## Longitudinal speed of sound and mean nearest-neighbour distance calculated for crystals that contain silicon

Listed below are the longitudinal speed of sound and mean nearest-neighbour distance of 11 crystals that contain silicon. The values were calculated with tblite at the GFN1-xTB level.

| crystal | structure | longitudinal speed of sound (km/s) | mean nearest-neighbour distance (Å) |
|---|---|---|---|
| SiC | P-6m2 | 11.2 | 1.7991 |
| SiC | I2_12_12_1 | 10.4 | 1.8186 |
| Si5SnC6 | Cm | 9.5 | 1.9243 |
| TiSi4GeN8 | F-43m | 9.2 | 1.9110 |
| Si9Ge2Sn | Fmm2 | 6.3 | 2.4253 |
| Si3Ge3SnC | R3m | 5.3 | 2.2069 |
| SiGe7 | P3m1 | 5.0 | 2.4929 |
| Si3Ge5SnPb | P1 | 4.7 | 2.4953 |
| Si2Ge4SnPb | I-4 | 4.5 | 2.5095 |
| Si2GeSn3 | P3m1 | 4.5 | 2.5326 |
| Si2GeSn5 | Cm | 4.1 | 2.6314 |

The mean nearest-neighbour distances range from 1.7991 Å for SiC (P-6m2) to 2.6314 Å for Si2GeSn5. As a general tendency, crystals whose longitudinal speed of sound is higher have a smaller mean nearest-neighbour distance. One counterexample is found in Si5SnC6, whose longitudinal speed of sound is higher than that of TiSi4GeN8 (9.5 km/s against 9.2 km/s) while its mean nearest-neighbour distance is larger (1.9243 Å against 1.9110 Å). It should be kept in mind that such calculations do not show whether every one of these crystals can be made. Some of them exist only on paper.